# Crystals of space group F-43m: volume per atom, Fermi velocity and density of states near the Fermi level

The table below lists the volume per atom, Fermi velocity and density of states near the Fermi level of 10 crystals of space group F-43m, calculated with PBE in VASP. The mean atomic mass follows from the formula alone and is not computed.

```
crystal   mean atomic mass (u)  volume per atom (Å³)  mean Fermi velocity (×10⁵ m/s)  DOS within 0.2 eV of the Fermi level (states/eV per atom)
GaNiCuPd                    75                13.099                            5.53                                                       0.54
NiCuAgSn                    87                15.448                            8.02                                                       0.42
CaLiAlHg                    69                20.587                            5.03                                                       0.20
YMgInAu                    106                22.427                            8.21                                                       0.35
Li2AgSn                     60                17.892                            9.91                                                       0.27
AgPd2Sn                    110                17.307                            8.85                                                       0.41
ZrCuHg2                    139                19.227                            5.50                                                       0.43
VFeIrGe                     93                13.340                            1.93                                                       0.77
Li2AgPb                     82                19.259                            9.79                                                       0.28
Li2InTl                     83                21.604                            7.36                                                       0.26
```

At one end of the volume per atom range stands YMgInAu with 22.427 Å³. At the other end stands GaNiCuPd with 13.099 Å³. In general, the larger the volume per atom, the lower the density of states near the Fermi level, although the trend is not strict. Compare YMgInAu and CaLiAlHg: the volume per atom is 22.427 Å³ for YMgInAu and 20.587 Å³ for CaLiAlHg, so YMgInAu has the larger volume per atom. Its density of states near the Fermi level, however, is higher: 0.35 states/eV per atom against 0.20 states/eV per atom. The 4 crystals that contain lithium have a mean volume per atom of 19.835 Å³. The others have a mean of 16.808 Å³. Although the volume per atom of GaNiCuPd (13.099 Å³) nearly equals that of VFeIrGe (13.340 Å³), the density of states near the Fermi level differs clearly, 0.54 states/eV per atom for GaNiCuPd and 0.77 states/eV per atom for VFeIrGe.

The calculations leave open whether each of these crystals can be made. Some exist only on paper.